### Table of minimum direct gaps for crystals of space group Pm

For 15 crystals of space group Pm, we calculated the minimum direct gaps with HSE06@PBE, using GPAW. The results are collected in the table below. Before these calculations, the structures had been relaxed with rVV10. The mean atomic mass is not a result of the calculations. It follows directly from the formula.

| crystal | minimum direct gap (eV) | mean atomic mass (u) |
|---|---|---|
| WMo3O12 | 3.94 | 41 |
| WMoO6 | 3.98 | 47 |
| BiSbAs2O8 | 4.40 | 51 |
| WMo3S12 | 1.88 | 54 |
| Ge4TeSeSO | 1.01 | 68 |
| Ge3SnSe2S2 | 1.64 | 70 |
| Ge7SnSe7S | 1.31 | 76 |
| Ge4Sn4TeSe7 | 1.09 | 90 |
| Ge6Sn2Te3Se5 | 0.91 | 91 |
| Sn4TeSeSO | 1.11 | 91 |
| Sn4Se3S | 1.30 | 93 |
| Sn4TeSeS2 | 1.05 | 93 |
| Ge3SnTe2Se2 | 1.00 | 94 |
| Ge2Pb2TeSe2S | 0.82 | 110 |
| Pb4TeSeSO | 1.37 | 135 |

Of all entries, BiSbAs2O8 has the largest minimum direct gap (4.40 eV), while Ge2Pb2TeSe2S has the smallest (0.82 eV). In most cases, the crystal with the larger minimum direct gap has the lower mean atomic mass. An example that does not fit is Pb4TeSeSO, whose minimum direct gap (1.37 eV) is larger than that of Ge4TeSeSO (1.01 eV), although its mean atomic mass (135 u) is higher than that of Ge4TeSeSO (68 u). The 11 crystals that contain selenium have a mean minimum direct gap of 1.15 eV, the others one of 3.55 eV.

Keep in mind that a calculation like this cannot tell whether each of these crystals can be made, and some are known only on paper.